Crystals that contain indium: mean nearest-neighbour distance and minimum optical phonon frequency

Below are 17 crystals that contain indium. For each, mean nearest-neighbour distance and minimum optical phonon frequency were calculated with PBE, using the unnamed plane-wave code.

\begin{tabular}{lrrr}
\hline
crystal & structure & mean nearest-neighbour distance (Å) & min. optical phonon at Γ (cm⁻¹) \\
\hline
In5As2P3 & R3m & 2.600 & 33.0 \\
Ca3In2 & P4/mbm & 3.271 & 60.6 \\
Ga3InN4 & Cm & 1.990 & 105.0 \\
In4CdAs4Se & R3m & 2.663 & 28.7 \\
GaIn3As4 & Cm & 2.587 & 40.0 \\
GaIn5As6 & Cm & 2.599 & 43.9 \\
ScGa2InN4 & Pm & 2.009 & 98.3 \\
La5In3 & P6\_3/mcm & 3.357 & -78.7 \\
Ga3InO6 & Cm & 1.908 & 68.9 \\
GaInP2 & Pmn2\_1 & 2.427 & 63.3 \\
AlInHgSe2O2 & C2 & 2.113 & -37.2 \\
LiInTl2F6 & Fm-3m & 2.306 & 44.8 \\
BaSrIn2O5 & Cc & 2.212 & 74.7 \\
GaInSbAs & P222\_1 & 2.625 & 43.2 \\
AlIn3P4 & P-43m & 2.470 & 66.4 \\
InAg2Sn & P-6m2 & 2.990 & 32.1 \\
In4CdAs4Te & R3m & 2.692 & 25.2 \\
\hline
\end{tabular}

Ga3InN4 has the highest minimum optical phonon frequency in the table, 105.0 cm⁻¹. The lowest minimum optical phonon frequency belongs to La5In3, with -78.7 cm⁻¹. A larger mean nearest-neighbour distance mostly goes with a lower minimum optical phonon frequency. Ca3In2 does not follow this. Its mean nearest-neighbour distance is larger than that of AlInHgSe2O2, 3.271 Å against 2.113 Å. Yet its minimum optical phonon frequency is higher: 60.6 cm⁻¹ against -37.2 cm⁻¹. For the 7 crystals that contain gallium, the minimum optical phonon frequency averages 66.1 cm⁻¹. For the remaining crystals it averages 25.0 cm⁻¹. The table gives the phonon frequencies. Imaginary frequencies are written as negative numbers. Where one occurs, the structure is not stable as given.